# Results for crystals that contain hafnium: formation energy and band gap

Using GPAW 26.7.0 with PBEsol, we calculated the formation energy and band gap of 8 crystals that contain hafnium. The table summarizes the values. With PBEsol, calculated band gaps tend to come out smaller than the measured values.

```
crystal,structure,formation energy (eV/atom),band gap (eV)
Sr2HfSnO6,P4/mcc,-2.875,3.6
HfSnO4,P2_12_12,-2.620,3.1
HfTiO4,P2_12_12,-3.282,2.7
SrHfSnPbO6,P4/mmm,-2.409,2.1
HfZnCu2Se4,I-42m,-0.574,0.9
ZrHfTiN3,Imm2,-1.887,0.0
HfMoC2,P-3m1,-0.125,0.0
Hf2Co12P7,P-6,-0.862,0.0
```

The formation energy and the band gap mostly move in opposite directions. A crystal with a higher formation energy usually has a smaller band gap. One exception: HfZnCu2Se4 has a higher formation energy than ZrHfTiN3 (−0.574 eV/atom against −1.887 eV/atom), while the band gap of HfZnCu2Se4 is larger (0.9 eV against 0.0 eV). Taking the 4 crystals that contain oxygen as one group, their mean band gap is 2.9 eV. The remaining crystals have a mean of 0.2 eV.